Calculated data: band gap, mean nearest-neighbour distance, effective hole mass and formation energy of 10 crystals that contain magnesium. Method: PBEsol. Program: VASP 6.6.1.

```
crystal     structure  band gap (eV)  mean nearest-neighbour distance (Å)  hole mass (mₑ)  formation energy (eV/atom)
Mg2GeSnAs4        I-4           0.59                                 2.51             0.1                      -0.248
Ca2Mg4Bi3P       P3m1           0.48                                 2.86             0.1                      -0.629
Mg3Hg3Se5S       P31m           0.35                                 2.55             0.2                      -0.701
BaCaMg4Sb4       P2/m           0.68                                 2.95             0.2                      -0.739
MgZn7Te8           Pm           1.27                                 2.64             0.2                      -0.437
MgZn2Te3         Imm2           1.51                                 2.65             0.2                      -0.528
MgCu2SiSe4     Pmn2_1           0.87                                 2.35             0.4                      -0.522
Mg6ZnCdO8          Cm           2.07                                 1.98             1.1                      -2.333
MgHfO3           Cmce           3.26                                 2.05             1.4                      -3.241
MgZrCdGeO6         R3           3.06                                 1.97             2.0                      -2.355
```

The effective hole mass follows the band gap in most cases. A larger band gap tends to mean a larger effective hole mass. Compare Mg2GeSnAs4 with Mg3Hg3Se5S. Mg2GeSnAs4 has the larger band gap (0.59 eV against 0.35 eV), but its effective hole mass is smaller (0.1 mₑ against 0.2 mₑ). The mean band gap is 2.80 eV over the 3 crystals that contain oxygen. Over the others it is 0.82 eV. The band gap of MgHfO3 is 3.26 eV, the largest here. The band gap of Mg3Hg3Se5S is 0.35 eV, the smallest here.